Calculated band gap and maximum atomic spin moment of 6 crystals that contain magnesium. Method PBE+U, program GPAW 26.7.0. Structures were relaxed beforehand with PBE. Mean atomic mass follows from the formula, not from the calculations.

| crystal | structure | band gap (eV) | mean atomic mass (u) | max. spin moment of an atom (μB) |
|---|---|---|---|---|
| MgCuO2 | R-3m | 0.00 | 30 | 0.59 |
| MgCuO2 | P3m1 | 0.00 | 30 | 0.80 |
| MgCoO2 | P3m1 | 1.16 | 29 | 2.61 |
| Mg2TiMnO6 | P4/mmm | 0.00 | 25 | 3.04 |
| CaMgFe4O8 | R3m | 1.20 | 30 | 4.10 |
| MgFe4NiO8 | R3m | 1.66 | 31 | 4.19 |

Where maximum atomic spin moment is larger, band gap is mostly larger as well. For Mg2TiMnO6 the maximum atomic spin moment is larger than for MgCoO2 (3.04 μB, 2.61 μB), but the band gap is smaller (0.00 eV, 1.16 eV). MgFe4NiO8 tops the table in maximum atomic spin moment with 4.19 μB, and MgCuO2 (R-3m) comes last with 0.59 μB.